## How crystals that contain scandium compare in mean nearest-neighbour distance, entropy at 298 K and linear thermal expansion coefficient at 300 K

The mean nearest-neighbour distance, entropy at 298 K and linear thermal expansion coefficient at 300 K of 7 crystals that contain scandium fill the table below. None of these numbers is measured. VASP 6.6.1 computes them all with PBEsol.

\begin{tabular}{lrrrr}
\hline
crystal & structure & mean nearest-neighbour distance (Å) & entropy at 298 K (J/(K·mol of atoms)) & linear thermal expansion at 300 K (×10⁻⁶/K) \\
\hline
Sc2InN3 & P-3m1 & 2.250 & 18.56 & 9 \\
Sc3AlO & Pm-3m & 2.351 & 23.74 & 10 \\
ScAl2 & cubic Laves & 2.815 & 25.17 & 12 \\
Sc2Al5Rh & I4/mmm & 2.831 & 26.26 & 13 \\
ScAlIn2 & P4/mmm & 3.057 & 35.95 & 17 \\
ScAuSn & half-Heusler & 2.780 & 36.52 & 10 \\
Sc2AlIn5 & I4/mmm & 3.105 & 39.29 & 18 \\
\hline
\end{tabular}

Where the linear thermal expansion coefficient at 300 K is larger, the mean nearest-neighbour distance tends to be larger too. Sc2AlIn5 has the largest mean nearest-neighbour distance in the table, 3.105 Å, while Sc2InN3 has the smallest, 2.250 Å.